Calculated minimum direct gaps of crystals of space group I4mm

With PBE in VASP 6.6.1, the minimum direct gaps were calculated for 16 crystals of space group I4mm. The table collects the results. The geometries come from an earlier relaxation with PBEsol. The column for mean atomic mass comes straight from the formula of each crystal, not from the calculations.

| crystal | minimum direct gap (eV) | mean atomic mass (u) |
|---|---|---|
| HfSnPb2O6 | 2.754 | 81 |
| ZrSnPb2O6 | 2.703 | 72 |
| TiSnPb2O6 | 2.681 | 68 |
| ZrTiGe2O6 | 2.655 | 38 |
| Ba3SrZr2Sn2O12 | 2.516 | 56 |
| WSnO5 | 2.337 | 55 |
| ZrWO5 | 1.434 | 51 |
| TaNbO5 | 1.316 | 51 |
| Ca4SbPO | 1.257 | 47 |
| Ca4SbAsO | 1.256 | 53 |
| Ca4BiSbO | 1.099 | 72 |
| YAlInN3 | 1.089 | 45 |
| HfMoO5 | 0.998 | 51 |
| ScAlGaN3 | 0.803 | 31 |
| YScAlN3 | 0.508 | 34 |
| TaVO5 | 0.171 | 45 |

Of all entries, HfSnPb2O6 has the largest minimum direct gap (2.754 eV) and TaVO5 the smallest (0.171 eV). As a tendency, mean atomic mass and minimum direct gap rise together. Entries with a higher mean atomic mass generally show a larger minimum direct gap. For Ca4BiSbO and ZrTiGe2O6 the tendency is reversed: mean atomic mass 72 u against 38 u, minimum direct gap 1.099 eV against 2.655 eV, so Ca4BiSbO has the higher mean atomic mass but the smaller minimum direct gap. Of the entries, 5 contain tin. Their mean minimum direct gap is 2.598 eV, while the remaining crystals average 1.144 eV. Along TiSnPb2O6 2.681 eV, ZrSnPb2O6 2.703 eV, HfSnPb2O6 2.754 eV, where one element moves down its group of the periodic table, the minimum direct gap goes up at every step.